Calculated mean nearest-neighbour distance and Debye temperature: crystals that contain gallium

Each row holds one of 14 crystals that contain gallium. The columns give mean nearest-neighbour distance and Debye temperature. The values come from calculations with PET-MAD-S 1.6 in UPET.

<table>
<tr><th>crystal</th><th>mean nearest-neighbour distance (Å)</th><th>elastic Debye temperature (K)</th></tr>
<tr><td>AlGaIn4N6 (P3m1)</td><td>2.0310</td><td>450.9</td></tr>
<tr><td>GaInC3N6 (R3c)</td><td>1.3827</td><td>433.1</td></tr>
<tr><td>Y3ScGaInN6 (Cm)</td><td>2.2382</td><td>415.3</td></tr>
<tr><td>Al2GaInSbAsP2 (Pm)</td><td>2.4581</td><td>322.3</td></tr>
<tr><td>AlGaInAs3 (P3m1)</td><td>2.4864</td><td>301.1</td></tr>
<tr><td>Ga2InAs3 (P3m1)</td><td>2.4815</td><td>285.4</td></tr>
<tr><td>CaGa2GeTe (P6_3mc)</td><td>2.6676</td><td>271.4</td></tr>
<tr><td>Ga2In2SbAsP2 (P3m1)</td><td>2.4958</td><td>270.9</td></tr>
<tr><td>ScGaAs2 (R-3m)</td><td>2.6820</td><td>256.7</td></tr>
<tr><td>ScGaSb2 (R-3m)</td><td>2.8997</td><td>234.8</td></tr>
<tr><td>Cs2LiGaHF5 (Cm)</td><td>2.0967</td><td>216.0</td></tr>
<tr><td>La3GaIn2Pt3 (Amm2)</td><td>2.8760</td><td>215.5</td></tr>
<tr><td>GaIn3Sb4 (Pmm2)</td><td>2.7456</td><td>206.8</td></tr>
<tr><td>ZnGaCuSb2 (Pmmm)</td><td>2.6797</td><td>154.2</td></tr>
</table>

Crystals with a larger mean nearest-neighbour distance mostly have a lower Debye temperature. The rule has exceptions. The tendency fails for AlGaInAs3 and Cs2LiGaHF5. The mean nearest-neighbour distance is 2.4864 Å for AlGaInAs3 and 2.0967 Å for Cs2LiGaHF5. The Debye temperature is 301.1 K for AlGaInAs3 and 216.0 K for Cs2LiGaHF5, so that of AlGaInAs3 is higher. The Debye temperature ranges from 154.2 K for ZnGaCuSb2 to 450.9 K for AlGaIn4N6.